The 10 point defects in crystals that contain oxygen in this table are compared by maximum atomic spin moment and maximum gap near the Fermi level. The calculations used r2SCAN and were run in VASP 6.6.1.

```
crystal,crystal structure,defect,max. spin moment of an atom (μB),max. gap near the Fermi level (eV)
BaO2,I4/mmm,"far pair of B dopants, cell of 24 atoms",0.1,2.2
Sr3P2O8,R-3m,12.5% F,0.3,1.8
In2Si2O7,C2/m,"As-doped, cell of 44 atoms",0.4,1.2
CaO2,C2/c,12.5% Y,0.2,1.4
LaCuSeO,P4/nmm,"Cu-on-Se antisite, cell of 32 atoms",0.1,0.9
BiFeO3,R3c,"Sb-doped, cell of 40 atoms",4.0,1.4
Na7Al3O8,P-1,"Al vacancy (site 3 of 3), cell of 35 atoms",0.7,2.0
PbSb2S3O3,Cm,"Sb vacancy, cell of 26 atoms",0.3,0.7
FeSbO4,I-4m2,"Sb vacancy, cell of 35 atoms",4.0,0.3
Ca4As2O,I4/mmm,10% Sn,0.3,0.8
```

Sorted by maximum atomic spin moment, the crystals show no systematic order in maximum gap near the Fermi level.